**Computed density of states near the Fermi level and work function of films with (10-11) faces**

Calculations with r2SCAN in VASP supplied the density of states near the Fermi level and work function shown here for 12 films with (10-11) faces. Prior to these calculations, PBEsol was used to relax the structures.

```
crystal	crystal structure	film	DOS within 0.2 eV of the Fermi level (states/eV per atom)	work function (eV)
HfB2(10-11)	–	15 Å, Hf at the surface	0.168	4.3
Ag2Pd7(10-11)	–	11 Å, Ag at the surface	1.363	4.8
FeNi(10-11)	R-3m	8.5 Å	0.803	4.6
Li3In2(10-11)	R-3m	11.7 Å	0.291	3.4
Sn4As3(10-11)	R-3m	10.6 Å	0.369	4.6
Ca2P(10-11)	R-3m	3.5 Å	0.678	3.0
CaSi2(10-11)	R-3m	19.4 Å	0.309	3.9
Y(10-11)	hcp	13.6 Å	1.994	3.2
Zr2TiB6(10-11)	–	13 Å, Ti at the surface	0.223	4.7
Ta2NbC3(10-11)	P-62m	7.5 Å	0.310	4.8
In3Au2Sn(10-11)	R-3m	4.0 Å	0.560	4.2
AlCu4(10-11)	R-3m	6.8 Å	0.305	4.3
```

Comparing work function with density of states near the Fermi level across the entries reveals no clear pattern.